**Comparing elastic constant C13 and mean nearest-neighbour distance in crystals that contain silicon**

Each row of the table is one of 16 crystals that contain silicon, and the columns give the elastic constant C13 and mean nearest-neighbour distance. These numbers were not measured but calculated, with PET-OMat-S in UPET 0.3.1.

| crystal | structure | C13 (GPa) | mean nearest-neighbour distance (Å) |
|---|---|---|---|
| HfTiSi | P4/nmm | 90 | 2.701 |
| BaEuSi4 | P-3m1 | 29 | 2.673 |
| TaSi2 | P6_422 | 103 | 2.586 |
| LaCoCuSi2 | I-4m2 | 82 | 2.536 |
| ZrHfSiC | P4/mmm | 66 | 2.523 |
| HfTiSi | R3m | 78 | 2.517 |
| Mn2SiSn | P-6m2 | 72 | 2.500 |
| Si2Ge7Sn | R3m | 25 | 2.478 |
| HfTaRu4Si4 | P4/mmm | 159 | 2.471 |
| MnAl2Si | P6_3/mmc | 58 | 2.464 |
| CuSi2 | I4/mcm | 78 | 2.455 |
| CoAuSi4 | R-3m | 92 | 2.360 |
| CoMoSi4 | R-3m | 104 | 2.327 |
| TiSiS4 | I4_1/amd | 58 | 2.196 |
| TaAl5Si2C4 | P-3m1 | 51 | 2.185 |
| Zr3SiC4 | P6_3mc | 95 | 2.004 |

The elastic constant C13 spans a range from 25 GPa for Si2Ge7Sn up to 159 GPa for HfTaRu4Si4. These are the lowest and highest values in the table. It is natural to ask whether the elastic constant C13 and the mean nearest-neighbour distance are linked. For the crystals in this table, there is no clear sign that they are. On average, the elastic constant C13 is 104 GPa for the 3 crystals that contain tantalum and 71 GPa for all the others.